## Calculated volume per atom, density and formation energy of crystals of three elements

The table below lists the volume per atom, density and formation energy of 11 crystals of three elements, as calculated with PBEsol in VASP 6.6.1. The column giving the mean atomic mass follows from the formula and therefore carries no computational uncertainty.

| crystal | volume per atom (Å³) | density (g/cm³) | mean atomic mass (u) | formation energy (eV/atom) |
|---|---|---|---|---|
| SiGe2C (Cm) | 17.3 | 4.45 | 46.34 | 0.456 |
| AgIrRu2 (Pmm2) | 14.3 | 14.56 | 125.56 | 0.408 |
| CdSnBi2 (I-42d) | 37.5 | 7.19 | 162.27 | 0.113 |
| Si2Ge5Sn5 (Cm) | 27.1 | 5.18 | 84.41 | 0.074 |
| TiTaNb2 (Pmmm) | 17.2 | 10.01 | 103.66 | 0.032 |
| InAu3Sn (P2/m) | 21.2 | 12.92 | 164.89 | −0.142 |
| Al2TeSe (Ima2) | 24.2 | 4.46 | 65.13 | −0.288 |
| LaZnNi2 (P6_3/mmc) | 15.7 | 8.49 | 80.42 | −0.346 |
| CeCo2Si2 (I4/mmm) | 14.7 | 7.12 | 62.83 | −0.803 |
| Zr3Pd4Si2 (P-62m) | 16.6 | 8.42 | 83.95 | −0.885 |
| RbLiS (P6_3/mmc) | 24.4 | 2.83 | 41.49 | −1.168 |

Among the crystals listed, AgIrRu2 has the highest density, at 14.56 g/cm³, and RbLiS the lowest, at 2.83 g/cm³. Taken as a whole, the data suggest that a higher density is usually accompanied by a higher mean atomic mass. One departure from this pattern concerns TiTaNb2 and CdSnBi2. The density of TiTaNb2 is higher (10.01 g/cm³ against 7.19 g/cm³), while its mean atomic mass is lower (103.66 u against 162.27 u). The density of CdSnBi2 is below that of TiTaNb2 even though its atoms are heavier. This follows from the volume per atom, which is 37.5 Å³ for CdSnBi2 and 17.2 Å³ for TiTaNb2. A further exception is LaZnNi2, whose density is higher than that of Si2Ge5Sn5 (8.49 g/cm³ against 5.18 g/cm³), yet whose mean atomic mass, at 80.42 u, is lower than the 84.41 u found for Si2Ge5Sn5. Si2Ge5Sn5 has heavier atoms than LaZnNi2 and is nevertheless less dense. The explanation lies in the space they occupy, with a volume per atom of 27.1 Å³ compared with 15.7 Å³. A similar density does not imply a similar mean atomic mass: CdSnBi2 and CeCo2Si2, at 7.19 g/cm³ and 7.12 g/cm³, have mean atomic mass values of 162.27 u and 62.83 u.